# Calculated minimum direct gaps for crystals that contain cadmium

The values of minimum direct gaps below were calculated, not measured. They cover 6 crystals that contain cadmium and were obtained with PBE0@PBE in GPAW. Before these calculations, the structures had been relaxed with r2SCAN. The mean atomic mass comes directly from the formula, not from the calculations.

| crystal | mean atomic mass (u) | minimum direct gap (eV) |
|---|---|---|
| HfCdMoO6 (P312) | 54 | 4.81 |
| Mg3Zn3Cd2S8 (Cmm2) | 47 | 3.98 |
| CdP2 (I4_122) | 58 | 2.74 |
| CdGe2SnN4 (Cm) | 54 | 2.15 |
| MgCd7O8 (Cm) | 59 | 1.98 |
| ZnCd2HgTe4 (P3m1) | 125 | 1.72 |

Of all entries, HfCdMoO6 has the largest minimum direct gap (4.81 eV). ZnCd2HgTe4 has the smallest (1.72 eV). Where the mean atomic mass is higher, the minimum direct gap is usually smaller. The tendency does not hold for HfCdMoO6 and Mg3Zn3Cd2S8. HfCdMoO6 has a higher mean atomic mass (54 u vs. 47 u). Its minimum direct gap is nonetheless larger (4.81 eV vs. 3.98 eV). Some of these crystals exist only on paper. Calculations like these cannot show which of them can be made.